**Results for crystals that contain silver: net spin moment per atom and band gap on the k-point mesh**

Calculations with PBE+U in VASP 6.6.1 gave the net spin moment per atom and band gap on the k-point mesh shown below for 9 crystals that contain silver. Zero stands for any gap under 0.1 eV.

| crystal | net moment per atom (μB) | gap on the k-point mesh (eV) |
|---|---|---|
| NaFe2AgF7 (Imma) | 0.818 | 1.40 |
| CrAg5F8 (R-3m) | 0.214 | 0.86 |
| NaFeAg2O3 (P4_2/mnm) | 0.000 | 0.69 |
| VAgGeO5 (C2/c) | 0.000 | 0.45 |
| CoAg2GeO4 (Pc) | 0.000 | 0.22 |
| CrNi3Ag4O8 (R-3m) | 0.375 | 0.00 |
| LuV4Ag3O12 (C2/m) | 0.007 | 0.00 |
| NiCuAgO2 (Pnma) | 0.402 | 0.00 |
| VCuAg6F12 (R-3) | 0.000 | 0.00 |

In this table, the band gap on the k-point mesh and the net spin moment per atom show no clear relation. For the 3 crystals that contain vanadium, the mean net spin moment per atom is 0.002 μB, compared with 0.301 μB for the others. Caveat: these results do not establish that every crystal here can be made. Some exist only on paper.